For 7 crystals of space group P4_2/nmc that contain chlorine, the density, band gap and lattice parameter a were calculated with PBEsol using VASP 6.6.1, and the results are collected in the following table. Unlike the other columns, the mean atomic mass does not come from the calculations. It is fixed by the formula of each crystal.

```
crystal  density (g/cm³)  band gap (eV)  a (Å)  mean atomic mass (u)
CsLuCl4            3.164           4.90  7.306                    75
CsInCl4            2.864           3.77  7.185                    65
CsScCl4            2.374           4.57  7.132                    53
CsClO4             3.262           5.66  5.533                    39
RbClO4             2.936           5.56  5.341                    31
KClO4              2.395           5.52  5.235                    23
NaClO4             2.399           5.08  5.247                    20
```

Among all entries, the largest lattice parameter a is found for CsLuCl4 and the smallest lattice parameter a for KClO4, with values of 7.306 Å and 5.235 Å respectively. On the whole, the lattice parameter a follows the mean atomic mass, with crystals of higher mean atomic mass mostly showing a larger lattice parameter a. Comparing KClO4 with NaClO4 shows a departure from the tendency: KClO4 has the higher mean atomic mass (23 u versus 20 u) but the smaller lattice parameter a (5.235 Å versus 5.247 Å). The 4 crystals that contain oxygen have a mean lattice parameter a of 5.339 Å, while the mean for the remaining crystals is 7.208 Å. The lattice parameter a is not monotonic along NaClO4 5.247 Å, KClO4 5.235 Å, RbClO4 5.341 Å, CsClO4 5.533 Å, even though one element is simply replaced by the next heavier member of its group.